### Crystals that contain magnesium: calculated density, volume per atom and minimum direct gap

For 9 crystals that contain magnesium, the density, volume per atom and minimum direct gap given below were obtained from r2SCAN+D3(BJ) calculations performed in VASP 6.6.1. The column for mean atomic mass is derived from the formula and does not depend on the calculations.

| crystal | structure | density (g/cm³) | volume per atom (Å³) | mean atomic mass (u) | minimum direct gap (eV) |
|---|---|---|---|---|---|
| MgH2O2 | P-3m1 | 2.515 | 7.701 | 11.7 | 5.371 |
| MgGeO3 | P4mm | 4.346 | 11.076 | 29.0 | 3.329 |
| MgZnO2 | P-6m2 | 4.581 | 11.027 | 30.4 | 2.586 |
| MgZn3O4 | Amm2 | 5.036 | 11.723 | 35.6 | 1.699 |
| Mg3ICl5 | P31m | 2.811 | 24.750 | 41.9 | 5.587 |
| MgZnBrN | R3m | 5.171 | 14.740 | 45.9 | 1.786 |
| Mg3Bi2S2Cl8 | C2/m | 3.828 | 24.251 | 55.9 | 2.370 |
| MgSe2 | Pa-3 | 4.578 | 22.035 | 60.7 | 2.144 |
| MgZnTe2 | P3m1 | 4.684 | 30.564 | 86.2 | 1.894 |

In most cases, the mean atomic mass is higher where the volume per atom is larger. Mg3ICl5 and MgSe2 depart from this tendency. Mg3ICl5 has the larger volume per atom (24.750 Å³ against 22.035 Å³), yet its mean atomic mass (41.9 u) is lower than that of MgSe2 (60.7 u). The 4 crystals that contain oxygen have a mean volume per atom of 10.382 Å³, the others one of 23.268 Å³.